The 10 crystals that contain tantalum in the table were treated with vdW-DF-C09 in SIESTA, and their formation energy, density and mean nearest-neighbour distance are given as calculated.

| crystal | formation energy (eV/atom) | density (g/cm³) | mean nearest-neighbour distance (Å) |
|---|---|---|---|
| TaNbO5 (Pm) | -2.92 | 6.059 | 1.93 |
| Na2TaNbO6 (R3) | -2.90 | 5.804 | 2.02 |
| TaNb2PO10 (Pm) | -2.54 | 5.085 | 1.78 |
| TaCuO3 (R-3c) | -2.23 | 8.823 | 2.00 |
| TaAgO3 (R3c) | -2.22 | 9.271 | 2.07 |
| Ta5AlSiC3 (R3m) | -0.63 | 12.377 | 2.30 |
| TaPt2SnSe8 (P2/m) | -0.39 | 7.991 | 2.59 |
| TaCo2Sn (Heusler) | -0.14 | 12.183 | 2.64 |
| TaNbW4 (Cmmm) | -0.07 | 17.103 | 2.73 |
| TaNbW4 (Cmme) | -0.06 | 17.088 | 2.73 |

Crystals with a higher formation energy tend to have a larger mean nearest-neighbour distance as well. One departure from this trend concerns TaNb2PO10 and TaNbO5. Although the formation energy of TaNb2PO10 is higher (-2.54 eV/atom versus -2.92 eV/atom), its mean nearest-neighbour distance is smaller (1.78 Å versus 1.93 Å).